The table lists the defect formation energy, gap between filled and empty levels and maximum shift of a host atom of 15 point defects in crystals that contain hafnium, calculated with r2SCAN in VASP 6.6.1.

\begin{tabular}{lrrrrr}
\hline
crystal & crystal structure & defect & defect formation energy (eV) & gap between filled and empty levels (eV) & max. shift of a host atom (Å) \\
\hline
HfTiO4 & I-4m2 & Hf vacancy, cell of 29 atoms & 18.13 & 0.3 & 0.433 \\
HfO2 & P4\_2/mnm & O interstitial, cell of 25 atoms & 7.38 & 4.6 & 0.619 \\
HfWO5 & C2/m & O vacancy (next to 2 Hf and 1 W), cell of 27 atoms & 5.52 & 0.6 & 0.305 \\
HfGeSn2O8 & Imm2 & O vacancy (site 2 of 4), cell of 35 atoms & 4.82 & 1.9 & 0.363 \\
HfGe2SnO8 & Cmm2 & O vacancy (site 4 of 4), cell of 23 atoms & 4.59 & 1.7 & 0.424 \\
HfTi3Ni4Si4 & P-43m & Ni-on-Si antisite (site 2 of 2), cell of 24 atoms & 3.41 & 0.0 & 0.068 \\
HfSi5N8 & I-4 & N vacancy (next to 2 Si), cell of 27 atoms & 3.34 & 0.6 & 0.327 \\
Hf3N4 & I-43d & H interstitial, cell of 29 atoms & 2.48 & 0.0 & 0.156 \\
HfPdSn & half-Heusler & Pd-on-Sn antisite, cell of 24 atoms & 2.22 & 0.0 & 0.055 \\
SrHfCu10 & P6/mmm & Cu vacancy (site 1 of 3), cell of 35 atoms & 1.41 & 0.0 & 0.127 \\
Hf2NiPtGe2 & P-4m2 & Ni-on-Pt antisite, cell of 24 atoms & 0.92 & 0.4 & 0.076 \\
Hf2InPt2Sb & I-42d & Li interstitial, cell of 25 atoms & 0.68 & 0.0 & 0.087 \\
HfSiC2 & R3m & Si-on-Hf antisite, cell of 28 atoms & 0.35 & 1.6 & 0.218 \\
HfSeS & – & S-on-Se antisite, sheet, cell of 36 atoms & -0.42 & 1.1 & 0.027 \\
ZrHfSn2O8 & Pm & Zr-on-Sn antisite (site 1 of 2), cell of 24 atoms & -6.15 & 3.9 & 0.104 \\
\hline
\end{tabular}

Of all entries, the O interstitial in HfO2 has the largest maximum shift of a host atom (0.619 Å) and the S-on-Se antisite in HfSeS the smallest maximum shift of a host atom (0.027 Å). As a tendency, the maximum shift of a host atom increases with the defect formation energy. Compared with the Si-on-Hf antisite in HfSiC2, the Ni-on-Si antisite in HfTi3Ni4Si4 goes against the tendency. Its defect formation energy is higher (3.41 eV against 0.35 eV), but its maximum shift of a host atom is smaller (0.068 Å against 0.218 Å). A similar exception appears for the Pd-on-Sn antisite in HfPdSn relative to the Zr-on-Sn antisite in ZrHfSn2O8. Its defect formation energy is higher (2.22 eV against -6.15 eV), while its maximum shift of a host atom is smaller (0.055 Å against 0.104 Å). Crystals that contain oxygen, 6 in number, have a mean maximum shift of a host atom of 0.375 Å, while the rest average 0.127 Å. All defects are neutral. Their energies refer to atoms exchanged with the pure elements.